**Band gaps of crystals that contain oxygen**

The band gaps of 17 crystals that contain oxygen were computed with HSE06 in the unnamed code. The table collects the results. The structures used here had been relaxed with PBE+D3(BJ). Unlike the other columns, the mean atomic mass comes from the formula, not from the calculations.

| crystal | structure | band gap (eV) | mean atomic mass (u) |
|---|---|---|---|
| Sr2CaCu2Sb2O8 | I4/mmm | 0.0 | 48 |
| LiTlSO | P4/nmm | 0.0 | 65 |
| NaTiWO4 | P3m1 | 0.0 | 46 |
| TiWO4 | P-6m2 | 0.0 | 49 |
| S3O4 | Pmmm | 0.0 | 23 |
| Te3O4 | Pmmm | 0.3 | 64 |
| CdSnO2 | Pm | 1.1 | 66 |
| CdSnO2 | P4/nmm | 1.6 | 66 |
| Au2SO4 | Fddd | 2.3 | 70 |
| NiO2 | P-3m1 | 2.4 | 30 |
| PbGeO3 | Cmcm | 2.4 | 66 |
| Ag2SO4 | Fddd | 2.9 | 45 |
| CrO3 | Ama2 | 3.4 | 25 |
| AlBiO3 | R-3 | 4.0 | 57 |
| Ta2WMoO11 | R3m | 4.1 | 55 |
| ZrO2 | CdI2 type | 5.5 | 41 |
| Na2SO4 | Fddd | 7.0 | 20 |

We find no clear link between the mean atomic mass and the band gap here.